The table below lists the band gaps of 15 crystals that contain oxygen, calculated at the Hartree-Fock level with VASP. Before these calculations, all structures had been relaxed using HSE06. The mean atomic mass is derived from the formula, not from the calculations.

<table>
<tr><th>crystal</th><th>structure</th><th>band gap (eV)</th><th>mean atomic mass (u)</th></tr>
<tr><td>ScAgO2</td><td>P6_3/mmc</td><td>11.512</td><td>46.21</td></tr>
<tr><td>In2Ge2O7</td><td>C2/m</td><td>12.680</td><td>44.26</td></tr>
<tr><td>KNaTa2O6</td><td>P4/mmm</td><td>11.842</td><td>52.00</td></tr>
<tr><td>InAgO2</td><td>P6_3/mmc</td><td>9.558</td><td>63.67</td></tr>
<tr><td>BaLiCuO2</td><td>Imma</td><td>10.987</td><td>47.96</td></tr>
<tr><td>AlAgO2</td><td>P6_3/mmc</td><td>11.008</td><td>41.71</td></tr>
<tr><td>ZrO2</td><td>P2_1/c</td><td>13.984</td><td>41.07</td></tr>
<tr><td>Ba3CdO4</td><td>Amm2</td><td>9.045</td><td>73.55</td></tr>
<tr><td>Ba3PbO4</td><td>Amm2</td><td>8.990</td><td>85.40</td></tr>
<tr><td>Ba3SnO4</td><td>Amm2</td><td>8.736</td><td>74.34</td></tr>
<tr><td>KNaTaNbO6</td><td>Pmmm</td><td>11.467</td><td>43.19</td></tr>
<tr><td>BaCu2O2</td><td>I4_1/amd</td><td>10.284</td><td>59.28</td></tr>
<tr><td>Nb2MoO8</td><td>Cmm2</td><td>10.521</td><td>37.25</td></tr>
<tr><td>KNaNb2O6</td><td>P4/mmm</td><td>11.156</td><td>34.39</td></tr>
<tr><td>BaLi2O2</td><td>I4_1/amd</td><td>11.678</td><td>36.64</td></tr>
</table>

Crystals whose mean atomic mass is higher mostly show a smaller band gap. This does not hold for every pair. KNaTa2O6 has the higher mean atomic mass (52.00 u against 37.25 u for Nb2MoO8), yet its band gap is larger: 11.842 eV against 10.521 eV.

In2Ge2O7 and KNaNb2O6 are a further exception: In2Ge2O7 has the higher mean atomic mass (44.26 u against 34.39 u), yet its band gap, at 12.680 eV, is larger than that of KNaNb2O6 at 11.156 eV. The 6 crystals that contain barium have a mean band gap of 9.953 eV, against 11.525 eV for the remainder. Although the mean atomic mass of AlAgO2 (41.71 u) is close to that of ZrO2 (41.07 u), their band gaps differ markedly: 11.008 eV against 13.984 eV.